## Table of maximum shift of a host atom, defect formation energy and outward shift of the neighbours for gallium vacancies in crystals that contain arsenic

Using UPET 0.3.1 with PET-OMat-S, maximum shift of a host atom, defect formation energy and outward shift of the neighbours were computed for 12 gallium vacancies in crystals that contain arsenic, and these values make up the table below.

```
crystal      crystal structure                                                defect  max. shift of a host atom (Å)  defect formation energy (eV)  mean outward shift of neighbours (Å)
Ga5InAs4P2                P3m1            Ga vacancy (site 3 of 5), cell of 35 atoms                          2.204                          1.45                                  −0.6
Ga3In3SbAs5               P3m1            Ga vacancy (site 2 of 3), cell of 35 atoms                          2.199                          0.86                                  −0.5
Ga6Sb3AsP2                P3m1            Ga vacancy (site 6 of 6), cell of 35 atoms                          2.184                          2.08                                  −0.5
Ga3InSb2As2               Pmm2            Ga vacancy (site 1 of 2), cell of 31 atoms                          0.509                          2.07                                  −0.3
Ga2SbAs                   Pmm2  Ga vacancy (next to 1 As and 3 Sb), cell of 23 atoms                          0.387                          2.03                                  −0.3
GaIn2SbAs2                P3m1  Ga vacancy (next to 1 As and 3 Sb), cell of 47 atoms                          0.416                          2.10                                  −0.2
AlGa2SbAs2                Imm2           Ga vacancy (next to 4 As), cell of 29 atoms                          0.217                          2.88                                  −0.2
Al2GaAs3                  P3m1            Ga vacancy (site 1 of 2), cell of 35 atoms                          0.224                          3.16                                  −0.2
Ga2AsP                      C2   Ga vacancy (next to 2 As and 2 P), cell of 35 atoms                          0.191                          3.37                                  −0.1
AlGa5As6                    Pm            Ga vacancy (site 1 of 5), cell of 23 atoms                          0.262                          3.04                                  −0.1
GaAlAs2                   P3m1            Ga vacancy (site 1 of 3), cell of 47 atoms                          0.285                          2.99                                  −0.1
Ga3AlAs4                  P3m1            Ga vacancy (site 1 of 3), cell of 31 atoms                          0.285                          3.03                                  −0.1
```

At the top of the range stands the Ga vacancy in Ga5InAs4P2, with a maximum shift of a host atom of 2.204 Å. At the bottom stands the Ga vacancy in Ga2AsP, with 0.191 Å. If the rows are compared pairwise, the one with the higher defect formation energy usually has the smaller maximum shift of a host atom. Compare the Ga vacancy in Ga6Sb3AsP2 with the Ga vacancy in Ga2SbAs. With 2.08 eV against 2.03 eV, the Ga vacancy in Ga6Sb3AsP2 has the higher defect formation energy, and still its maximum shift of a host atom is larger: 2.184 Å against 0.387 Å. For the Ga vacancy in Ga6Sb3AsP2 the defect formation energy is 2.08 eV, for the Ga vacancy in GaIn2SbAs2 it is 2.10 eV, nearly equal. Their maximum shift of a host atom, however, is 2.184 Å and 0.416 Å respectively. For these neutral defects, the energies correspond to exchanging atoms with the pure elements.